Calculated formation energy and mean nearest-neighbour distance of crystals of space group Pmm2

This table holds calculated formation energy and mean nearest-neighbour distance for 13 crystals of space group Pmm2. The method is PBEsol, and the program is the unnamed code. Mean atomic masses are fixed by the formulas and need no calculation.

```json
[
  {"crystal": "LaNbPb2S3O3", "formation energy (eV/atom)": -1.60, "mean atomic mass (u)": 79, "mean nearest-neighbour distance (Å)": 2.2643},
  {"crystal": "Li2Mg2BiAs", "formation energy (eV/atom)": -0.52, "mean atomic mass (u)": 58, "mean nearest-neighbour distance (Å)": 2.7233},
  {"crystal": "InCuSeS", "formation energy (eV/atom)": -0.46, "mean atomic mass (u)": 72, "mean nearest-neighbour distance (Å)": 2.3666},
  {"crystal": "ZrSnPb2O6", "formation energy (eV/atom)": -1.99, "mean atomic mass (u)": 72, "mean nearest-neighbour distance (Å)": 2.1261},
  {"crystal": "Zr3Ag3Au2", "formation energy (eV/atom)": -0.18, "mean atomic mass (u)": 124, "mean nearest-neighbour distance (Å)": 2.8758},
  {"crystal": "MnCd3Te4", "formation energy (eV/atom)": -0.27, "mean atomic mass (u)": 113, "mean nearest-neighbour distance (Å)": 2.7399},
  {"crystal": "K2Ag8Te3Se3", "formation energy (eV/atom)": -0.27, "mean atomic mass (u)": 98, "mean nearest-neighbour distance (Å)": 2.7873},
  {"crystal": "AuPd3", "formation energy (eV/atom)": 0.00, "mean atomic mass (u)": 129, "mean nearest-neighbour distance (Å)": 2.7442},
  {"crystal": "CaTiAsCl", "formation energy (eV/atom)": -1.00, "mean atomic mass (u)": 50, "mean nearest-neighbour distance (Å)": 2.5187},
  {"crystal": "Ti2Al3Rh", "formation energy (eV/atom)": -0.55, "mean atomic mass (u)": 47, "mean nearest-neighbour distance (Å)": 2.7104},
  {"crystal": "AlGa3SbAsP2", "formation energy (eV/atom)": -0.30, "mean atomic mass (u)": 62, "mean nearest-neighbour distance (Å)": 2.4216},
  {"crystal": "TaAlPb2O6", "formation energy (eV/atom)": -2.27, "mean atomic mass (u)": 72, "mean nearest-neighbour distance (Å)": 2.0685},
  {"crystal": "Ni3Ru5Ge4", "formation energy (eV/atom)": -0.10, "mean atomic mass (u)": 81, "mean nearest-neighbour distance (Å)": 2.4418}
]
```

The formation energy is highest for AuPd3, at 0.00 eV/atom, and lowest for TaAlPb2O6, at -2.27 eV/atom. A larger mean nearest-neighbour distance tends to go with a higher formation energy.

Against this tendency, the mean nearest-neighbour distance of Li2Mg2BiAs exceeds that of Ni3Ru5Ge4 (2.7233 Å against 2.4418 Å), while its formation energy is lower: -0.52 eV/atom against -0.10 eV/atom. For the 3 crystals that contain lead, the mean formation energy comes to -1.95 eV/atom. The remaining crystals give -0.36 eV/atom.